## Computed isotopically pure lattice thermal conductivity at 300 K and minimum optical phonon frequency in crystals of two elements

For 6 crystals of two elements, the isotopically pure lattice thermal conductivity at 300 K and minimum optical phonon frequency were calculated with PET-OMAD-S in UPET 0.3.1, and the results are collected in the table.

```json
[
  {"crystal": "MgTe2", "structure": "Pa-3", "lattice thermal conductivity at 300 K, single isotopes (W/(m K))": 3.33, "min. optical phonon at Γ (cm⁻¹)": 51.1},
  {"crystal": "CdF2", "structure": "fluorite", "lattice thermal conductivity at 300 K, single isotopes (W/(m K))": 3.48, "min. optical phonon at Γ (cm⁻¹)": 217.8},
  {"crystal": "GeO2", "structure": "P3_121", "lattice thermal conductivity at 300 K, single isotopes (W/(m K))": 6.96, "min. optical phonon at Γ (cm⁻¹)": 113.5},
  {"crystal": "Al4C3", "structure": "R-3m", "lattice thermal conductivity at 300 K, single isotopes (W/(m K))": 22.07, "min. optical phonon at Γ (cm⁻¹)": 158.7},
  {"crystal": "GeO2", "structure": "Pbcn", "lattice thermal conductivity at 300 K, single isotopes (W/(m K))": 26.89, "min. optical phonon at Γ (cm⁻¹)": 189.0},
  {"crystal": "Si7Ge", "structure": "Pmm2", "lattice thermal conductivity at 300 K, single isotopes (W/(m K))": 48.49, "min. optical phonon at Γ (cm⁻¹)": 100.0}
]
```

Of the crystals in the table, CdF2 has the highest minimum optical phonon frequency at 217.8 cm⁻¹, and MgTe2 has the lowest, at 51.1 cm⁻¹. Knowing the isotopically pure lattice thermal conductivity at 300 K of a crystal in this table says little about its minimum optical phonon frequency.